**Crystals that contain oxygen: mean nearest-neighbour distance, shear modulus and transverse speed of sound**

Listed here are 7 crystals that contain oxygen together with their mean nearest-neighbour distance, shear modulus and transverse speed of sound. The calculations used MACE-MPA-0 as implemented in MACE.

| crystal | structure | mean nearest-neighbour distance (Å) | shear modulus (GPa) | transverse speed of sound (km/s) |
|---|---|---|---|---|
| RbK2AuO | P4/mmm | 2.883 | 10.4 | 1.6 |
| Zn4SiSnO8 | I-4 | 1.859 | 33.7 | 2.6 |
| TiO2 | Pbca | 1.884 | 75.5 | 4.3 |
| ZnAl4CdO8 | F-43m | 1.953 | 75.3 | 4.0 |
| Zn4CuO5 | Imm2 | 1.993 | 31.2 | 2.4 |
| Sn2Sb2O7 | P2_1/c | 1.973 | 13.2 | 1.7 |
| VGaO4 | Cmmm | 1.910 | 82.1 | 4.1 |

Crystals with a higher shear modulus mostly have a higher transverse speed of sound as well. The trend does not hold for VGaO4 and TiO2. Although the shear modulus of VGaO4 is higher (82.1 GPa versus 75.5 GPa), its transverse speed of sound is lower (4.1 km/s versus 4.3 km/s). VGaO4 and RbK2AuO mark the two ends of the range in shear modulus, with 82.1 GPa and 10.4 GPa.